**Crystals that contain oxygen and their minimum optical phonon frequency and mean nearest-neighbour distance**

Below are minimum optical phonon frequency and mean nearest-neighbour distance of 12 crystals that contain oxygen, calculated with SevenNet-l3i5 using SevenNet 0.13.0. Mean atomic masses come straight from the formulas, not from the calculations.

```
crystal	structure	min. optical phonon at Γ (cm⁻¹)	mean atomic mass (u)	mean nearest-neighbour distance (Å)
Ba2SrHf3O9	P-3m1	-45	69.4	2.2605
SrHf2PbO6	P4/mmm	-91	74.8	2.2407
YNbPb2O6	Fm-3m	-193	69.2	2.2288
LaYSc2O6	P3m1	65	41.4	2.1894
HfTi2Pb3O9	P4/mmm	-226	69.3	2.1528
Mg4ZnO5	I4/m	183	24.3	2.1197
NaLaTiO4	I4mm	63	39.1	2.0722
Sc2AlBiO6	P-6m2	-217	42.2	2.0528
WMoO6	I4/mmm	-229	47.0	1.9256
LiTa3O8	Pmmn	-212	56.5	1.8838
Li2Pd3SO8	R-3m	-203	35.2	1.8441
BSbO4	I4_1/amd	167	32.8	1.5917
```

The mean nearest-neighbour distance is largest for Ba2SrHf3O9 and smallest for BSbO4, at 2.2605 Å and 1.5917 Å respectively. Crystals with a larger mean nearest-neighbour distance mostly have a higher mean atomic mass as well. Compare Mg4ZnO5 with LiTa3O8. Mg4ZnO5 has the larger mean nearest-neighbour distance, 2.1197 Å against 1.8838 Å, and still its mean atomic mass of 24.3 u is lower than the 56.5 u of LiTa3O8.

The table gives the phonon frequencies. Imaginary frequencies are written with a minus sign, and their presence means this form of the structure is not stable. Calculations of this kind do not show whether all of these crystals can be made, and some exist only on paper.